### Volume per atom, formation energy and minimum optical phonon frequency for crystals of space group Pmmm

The table lists the volume per atom, formation energy and minimum optical phonon frequency of 10 crystals of space group Pmmm. All values were calculated with r2SCAN in the unnamed code.

\begin{tabular}{lrrr}
\hline
crystal & volume per atom (Å³) & formation energy (eV/atom) & min. optical phonon at Γ (cm⁻¹) \\
\hline
Ta2SiGe & 16.14 & -0.125 & -95.03 \\
TiTaCu2 & 14.39 & 0.046 & 115.57 \\
MnAlNiRh & 12.93 & -0.662 & 147.83 \\
Zn2NiCu & 12.01 & -0.167 & 137.69 \\
SnPb3Se2S2 & 27.61 & -0.599 & -97.70 \\
AlCuSnAs2 & 22.52 & 0.208 & -40.92 \\
Cu2AuPd6Sn3 & 15.85 & -0.352 & 51.69 \\
MnInNiRh & 14.64 & -0.347 & 111.69 \\
Zr2SiGe & 18.85 & -0.605 & 92.27 \\
MnGaNiRh & 13.02 & -0.508 & 134.78 \\
\hline
\end{tabular}

In most cases, where the minimum optical phonon frequency is higher, the volume per atom is smaller. The trend fails for MnAlNiRh against Zn2NiCu. Minimum optical phonon frequency: 147.83 cm⁻¹ and 137.69 cm⁻¹. Volume per atom: 12.93 Å³ and 12.01 Å³. The volume per atom of MnAlNiRh is larger despite the higher minimum optical phonon frequency. The minimum optical phonon frequency spans from -97.70 cm⁻¹ for SnPb3Se2S2 to 147.83 cm⁻¹ for MnAlNiRh. Negative entries in the table are imaginary frequencies. Such a mode shows that the structure is not stable as given.